### On the band gaps of crystals that contain nitrogen

The table lists the band gaps of 13 crystals that contain nitrogen, calculated with DD-RSH-CAM in VASP. The geometries used here came from an earlier relaxation with r2SCAN. The mean atomic mass needed no calculation beyond the formula.

```
crystal   structure  mean atomic mass (u)  band gap (eV)
Si2N2O       Cmc2_1                    20          8.317
BaHfN2O8      P-3m1                    39          7.119
GaAl3N4       P-43m                    26          5.405
ZnCN2          R-3m                    26          4.606
Sc2C3N6        C2/m                    19          3.585
Li2HfN2       P-3m1                    44          3.204
SiSn2N4      P2_1/m                    46          3.012
MgScNO       P4/mmm                    25          2.353
AlBPN          P3m1                    21          2.251
HfZnN2     I4_1/amd                    68          2.156
Li2TiN2       P-3m1                    18          2.119
Al2In3N5      I-4m2                    47          1.929
Sc3GaN4        R-3m                    33          1.730
```

For band gap, the extremes were Si2N2O at 8.317 eV and Sc3GaN4 at 1.730 eV. No clear relation between mean atomic mass and band gap showed up in this table.